Computed densities of states near the Fermi level for a set of crystals that contain titanium

The following table lists 13 crystals that contain titanium together with their densities of states near the Fermi level, values that were obtained from LDA calculations carried out in CP2K. The geometries were not relaxed anew here, but taken from an earlier relaxation with PBEsol. The mean atomic mass requires no calculation, since it is fixed by the chemical formula alone.

| crystal | structure | DOS within 0.2 eV of the Fermi level (states/eV per atom) | mean atomic mass (u) |
|---|---|---|---|
| La2TiMnS6 | Fm-3m | 0.37 | 57.30 |
| YTiGe | P4/nmm | 1.05 | 69.80 |
| TiMoSi4 | Amm2 | 0.61 | 42.69 |
| Ti4MoN5 | C2/m | 0.38 | 35.75 |
| TiN | rock salt | 0.40 | 30.94 |
| TiGe2 | Fddd | 0.36 | 64.38 |
| TiCu | P4/mmm | 1.21 | 55.71 |
| TiAlBi2O6 | R-3 | 0.31 | 58.88 |
| ZrTiS2 | P4mm | 0.77 | 50.80 |
| TiAl3O6 | R3 | 0.53 | 22.48 |
| TiMoSi2 | Imm2 | 0.42 | 50.00 |
| Ti5CN4 | R-3m | 0.38 | 30.74 |
| CsLaTi2Te6 | P-6m2 | 0.52 | 113.32 |

Within this set, TiCu has the highest density of states near the Fermi level, at 1.21 states/eV per atom, whereas TiAlBi2O6 has the lowest density of states near the Fermi level, at 0.31 states/eV per atom. In this table, the density of states near the Fermi level and the mean atomic mass do not appear to be related in any clear way. Although the density of states near the Fermi level of TiAl3O6 (0.53 states/eV per atom) is almost identical to that of CsLaTi2Te6 (0.52 states/eV per atom), the two differ markedly in mean atomic mass, with 22.48 u against 113.32 u.